Elastic constant C44, elastic constant C13 and formation energy of crystals of space group P4/mmm

We report the elastic constant C44, elastic constant C13 and formation energy of 11 crystals of space group P4/mmm. The values were obtained from PBE calculations in VASP.

<table>
<tr><th>crystal</th><th>C44 (GPa)</th><th>C13 (GPa)</th><th>formation energy (eV/atom)</th></tr>
<tr><td>Ba2ZrTiO6</td><td>97.91</td><td>87.93</td><td>-3.212</td></tr>
<tr><td>Ba2ZrNbO6</td><td>79.83</td><td>87.42</td><td>-3.055</td></tr>
<tr><td>Mg2ZrHfO6</td><td>47.15</td><td>74.21</td><td>-2.576</td></tr>
<tr><td>CaTiTeO2</td><td>19.56</td><td>20.39</td><td>-1.934</td></tr>
<tr><td>CoRuSi2</td><td>66.37</td><td>151.27</td><td>-0.497</td></tr>
<tr><td>SnPbTe2</td><td>15.24</td><td>4.31</td><td>-0.344</td></tr>
<tr><td>TiNbSi2</td><td>15.50</td><td>44.62</td><td>-0.344</td></tr>
<tr><td>CdHgS2</td><td>26.67</td><td>55.31</td><td>-0.217</td></tr>
<tr><td>MnFeNi2</td><td>108.74</td><td>145.66</td><td>-0.002</td></tr>
<tr><td>GaNi3Hg2</td><td>57.19</td><td>112.47</td><td>0.001</td></tr>
<tr><td>CuRe</td><td>126.62</td><td>175.12</td><td>0.373</td></tr>
</table>

CuRe shows the highest elastic constant C44, 126.62 GPa. At the other end, SnPbTe2 has the lowest elastic constant C44, 15.24 GPa. There is a tendency for the elastic constant C44 to be higher where the elastic constant C13 is higher. The tendency does not hold for CoRuSi2 and Ba2ZrTiO6. Although CoRuSi2 has a higher elastic constant C13, 151.27 GPa compared with 87.93 GPa, its elastic constant C44 of 66.37 GPa is lower than the 97.91 GPa of Ba2ZrTiO6. The comparison of GaNi3Hg2 with Ba2ZrNbO6 also departs from the tendency. The elastic constant C13 is 112.47 GPa for GaNi3Hg2 and 87.42 GPa for Ba2ZrNbO6, so it is higher for GaNi3Hg2. The elastic constant C44 of GaNi3Hg2, 57.19 GPa, is nonetheless lower than the 79.83 GPa obtained for Ba2ZrNbO6.